I used VASP with PBE to calculate the defect formation energy, maximum gap near the Fermi level and maximum atomic spin moment for 8 point defects in crystals that contain nitrogen. The table gives the values I obtained.

| crystal | crystal structure | defect | defect formation energy (eV) | max. gap near the Fermi level (eV) | max. spin moment of an atom (μB) |
|---|---|---|---|---|---|
| Si3N4 | P31c | N-on-Si antisite (site 2 of 2), cell of 28 atoms | 7.10 | 1.30 | 0.351 |
| Si3Ge3N8 | Cc | N vacancy (site 2 of 8), cell of 27 atoms | 4.41 | 1.25 | 0.184 |
| Sc6InN7 | Immm | Sc vacancy (site 1 of 3), cell of 27 atoms | 9.28 | 1.00 | 0.117 |
| Al5GaN6 | R3 | Al vacancy (site 1 of 3), cell of 47 atoms | 9.02 | 2.68 | 0.421 |
| ZnAl6SiN8 | Pm | N vacancy (site 6 of 6), cell of 31 atoms | 5.91 | 2.20 | 0.166 |
| Mg2SiSnN4 | I-4 | Mg vacancy (site 2 of 2), cell of 39 atoms | 5.82 | 1.50 | 0.242 |
| ScIn2N3 | Cmc2_1 | In vacancy (site 1 of 2), cell of 23 atoms | 6.10 | 0.42 | 0.524 |
| Li16Nb2N8O | R-3 | N interstitial, cell of 28 atoms | 2.04 | 1.16 | 0.299 |

I found the largest maximum gap near the Fermi level for the Al vacancy in Al5GaN6, at 2.68 eV, while the smallest belongs to the In vacancy in ScIn2N3, at 0.42 eV. I also checked whether the maximum gap near the Fermi level depends on the defect formation energy, but the values in the table show no clear link. For the defects, which are neutral, the energies are calculated with the pure elements as the source and sink of atoms.